For 18 crystals of space group C2/m the table gives minimum direct gaps. The numbers were calculated with HSE06@PBE, run in GPAW 26.7.0. Structure relaxation was done first, with r2SCAN+D3(BJ), and the values here build on those structures. The formula alone gives the mean atomic mass. It does not depend on the calculations.

| crystal | mean atomic mass (u) | minimum direct gap (eV) |
|---|---|---|
| AlCl3 | 33.3 | 6.7 |
| YCl3 | 48.8 | 6.2 |
| SnH4N2F2 | 21.0 | 4.7 |
| Zn3Bi2S2Cl8 | 64.1 | 3.8 |
| Cd3Bi2S2Cl8 | 73.5 | 3.8 |
| InBr3 | 88.6 | 3.7 |
| Mg3Bi2S2Cl8 | 55.9 | 3.1 |
| HfSn2S6 | 67.6 | 2.0 |
| ZrHfS4 | 66.3 | 1.9 |
| NbSeSBr2 | 72.7 | 1.8 |
| TeI | 127.2 | 1.6 |
| TeCl | 81.5 | 1.6 |
| TeBr | 103.8 | 1.6 |
| MoTeSe | 100.8 | 1.5 |
| GeSnSe2S2 | 68.9 | 1.1 |
| As2Te3 | 106.5 | 0.9 |
| GeSn2Se6 | 87.1 | 0.9 |
| BiSbTe3 | 142.7 | 0.5 |

On the whole, the crystals with a larger minimum direct gap are the ones with a lower mean atomic mass. The trend fails for InBr3 and GeSnSe2S2. InBr3 leads in minimum direct gap, 3.7 eV to 1.1 eV, and yet its mean atomic mass of 88.6 u is higher than the 68.9 u of GeSnSe2S2. For the 6 crystals that contain chlorine, the mean minimum direct gap comes to 4.2 eV. The others average 1.9 eV. The largest minimum direct gap belongs to AlCl3, at 6.7 eV, and the smallest minimum direct gap to BiSbTe3, at 0.5 eV.